Mean nearest-neighbour distance, formation energy and density of selected crystals of four elements

Using MACE at the MACE-MPA-0 level, the mean nearest-neighbour distance, formation energy and density were obtained for 8 crystals of four elements. They are listed below.

| crystal | structure | mean nearest-neighbour distance (Å) | formation energy (eV/atom) | density (g/cm³) |
|---|---|---|---|---|
| Sc4Ga2Ge3O15 | Cc | 1.8706 | -2.64 | 4.286 |
| Zn3Cd2Se4S | R3m | 2.4884 | -0.68 | 5.012 |
| LiTaGeO5 | C2/c | 1.8468 | -2.49 | 5.424 |
| BaSc2HfO6 | R32 | 2.0716 | -3.31 | 6.175 |
| SnPbTeS | Pmm2 | 2.9442 | -0.38 | 6.343 |
| Al3NiCuRu | P3m1 | 2.5326 | -0.54 | 6.506 |
| TiNb2CN2 | P-3m1 | 2.1639 | -1.10 | 7.146 |
| TiWSi2Ge2 | C2 | 2.5826 | -0.29 | 8.215 |

Where the mean nearest-neighbour distance is larger, the formation energy is mostly higher too. Compare BaSc2HfO6 with LiTaGeO5: the mean nearest-neighbour distance is 2.0716 Å and 1.8468 Å respectively, so BaSc2HfO6 has the larger mean nearest-neighbour distance, yet its formation energy is lower (-3.31 eV/atom against -2.49 eV/atom).